### Crystals of space group P2_1/c that contain oxygen: band gaps

Calculations with vdW-DF-cx in SIESTA give the band gaps of the 8 crystals of space group P2_1/c that contain oxygen listed in the table below. The geometry of each crystal comes from an earlier relaxation with PBE, which is a different method from the one used here. The mean atomic mass in the table is not a result of the calculations. It follows directly from the formula.

| crystal | band gap (eV) | mean atomic mass (u) |
|---|---|---|
| TaNbO4 | 0.0 | 56.31 |
| TaMoO4 | 0.0 | 56.82 |
| ScAl2InO6 | 1.8 | 30.97 |
| TaIrO4 | 0.3 | 72.86 |
| HfO2 | 3.9 | 70.16 |
| TaRuO4 | 0.0 | 57.67 |
| SiGeO4 | 2.5 | 27.45 |
| TiTaO4 | 0.0 | 48.80 |

In this set of crystals, knowing the mean atomic mass tells us little about the band gap. The two show no clear connection. It is useful to split the table. The 5 crystals that contain tantalum average 0.1 eV in band gap, while the others average 2.7 eV.